Calculated maximum gap near the Fermi level, substitution energy, maximum atomic spin moment and distance to the site's neighbours for carbon-doped crystals

Listed here are 12 carbon-doped crystals with their maximum gap near the Fermi level, substitution energy, maximum atomic spin moment and distance to the site's neighbours, as calculated with r2SCAN in VASP 6.6.1.

| crystal | crystal structure | defect | max. gap near the Fermi level (eV) | substitution energy (eV) | max. spin moment of an atom (μB) | mean distance to neighbours (Å) |
|---|---|---|---|---|---|---|
| Si3Sn3N8 | P-6 | C-doped, cell of 28 atoms | 1.478 | 3.357 | 0.4 | 1.84 |
| Si2SnN4 | Cc | C-doped, cell of 28 atoms | 1.564 | 2.766 | 0.4 | 1.84 |
| Si2GeN4 | P2_1/m | C-doped, cell of 28 atoms | 2.426 | 3.522 | 0.4 | 1.81 |
| ScAlN2 | P3m1 | C-doped, cell of 36 atoms | 2.018 | 5.092 | 0.4 | 2.07 |
| Y2PF3 | Cmmm | C-doped, cell of 24 atoms | 1.101 | 3.568 | 0.4 | 2.55 |
| YScAl4N6 | Cm | C-doped, cell of 36 atoms | 1.445 | 4.495 | 0.4 | 2.03 |
| GaAl3N4 | Pm | C-doped, cell of 32 atoms | 3.001 | 4.504 | 0.3 | 1.97 |
| Li3N | P6/mmm | C-doped, cell of 32 atoms | 0.339 | 4.028 | 0.3 | 2.12 |
| SrMg2N2 | P4mm | C-doped, cell of 40 atoms | 0.805 | 3.425 | 0.3 | 2.33 |
| AlN | P6_3/mmc | C-doped, cell of 48 atoms | 3.129 | 4.585 | 0.3 | 2.01 |
| YScInN3 | Cm | C-doped, cell of 24 atoms | 0.859 | 3.788 | 0.3 | 2.37 |
| ScInN2 | P2/m | C-doped, cell of 24 atoms | 1.319 | 3.539 | 0.3 | 2.32 |

The largest distance to the site's neighbours in the table belongs to C-doped Y2PF3 (2.55 Å), the smallest to C-doped Si2GeN4 (1.81 Å). I see a general tendency for the maximum gap near the Fermi level to be smaller in crystals whose distance to the site's neighbours is larger.

Compare C-doped Y2PF3 and C-doped Li3N. Although the distance to the site's neighbours of C-doped Y2PF3 (2.55 Å) is larger than that of C-doped Li3N (2.12 Å), the maximum gap near the Fermi level of C-doped Y2PF3 (1.101 eV) is larger than that of C-doped Li3N (0.339 eV). Compare C-doped YScAl4N6 and C-doped AlN: similar distance to the site's neighbours, 2.03 Å and 2.01 Å, but distinctly different maximum gap near the Fermi level, 1.445 eV and 3.129 eV. Taking only the 3 crystals that contain silicon, I get a mean distance to the site's neighbours of 1.83 Å. For the rest the mean is 2.20 Å. Each defect is neutral, and its energy is given for exchange of atoms with the pure elements.